**Elastic constant C11 and mean nearest-neighbour distance of crystals of space group R-3**

Here we look at 14 crystals of space group R-3. For each one, MACE-MPA-0 calculations in MACE 0.3.16 gave the elastic constant C11 and mean nearest-neighbour distance shown in the table.

```
crystal    C11 (GPa)  mean nearest-neighbour distance (Å)
TiCdB2O6      291.25                                 1.54
Ba2SrRuS6      76.24                                 2.60
TaV6N7        314.47                                 1.98
Ni6Pd         340.91                                 2.49
TaNbAg2O6     267.03                                 2.10
Ir3RuO8       424.01                                 2.02
Li2NbOsO6     217.38                                 1.98
Li2MgC2O6     158.16                                 1.50
NaNbO3        169.27                                 2.02
LaScB2Se6      83.38                                 2.14
W6Mo          548.08                                 2.75
Ag2ReMoO6     239.13                                 2.03
MnFeBi2O6     183.73                                 2.06
KBiO3          95.30                                 2.26
```

Compare the mean nearest-neighbour distance and elastic constant C11 columns: no clear pattern links them. The largest mean nearest-neighbour distance in the table belongs to W6Mo (2.75 Å), the smallest to Li2MgC2O6 (1.50 Å).